The table below lists the volume per atom and density of 8 crystals of space group P6/mmm, calculated with PET-OMat-S in UPET. The mean atomic mass was obtained from the formula and not from the calculations.

```
crystal	mean atomic mass (u)	volume per atom (Å³)	density (g/cm³)
KC8	15.0	12.656	1.97
RbC8	20.2	13.930	2.40
CsC8	25.4	14.811	2.85
VAl2	35.0	14.814	3.92
YCo3B2	47.9	10.872	7.31
CaGa2	59.8	22.276	4.46
LaPd2	117.2	22.847	8.52
KAu5	170.7	22.202	12.76
```

Of all entries, LaPd2 shows the largest volume per atom, 22.847 Å³, and YCo3B2 the smallest, 10.872 Å³. The mean atomic mass tends to be higher where the volume per atom is larger, although the trend is not strict. An exception is RbC8: its volume per atom (13.930 Å³) is larger than that of YCo3B2 (10.872 Å³), yet its mean atomic mass (20.2 u) is lower than that of YCo3B2 (47.9 u). Comparable values of the volume per atom (22.276 Å³ for CaGa2, 22.202 Å³ for KAu5) are accompanied by distinctly different values of the mean atomic mass (59.8 u and 170.7 u).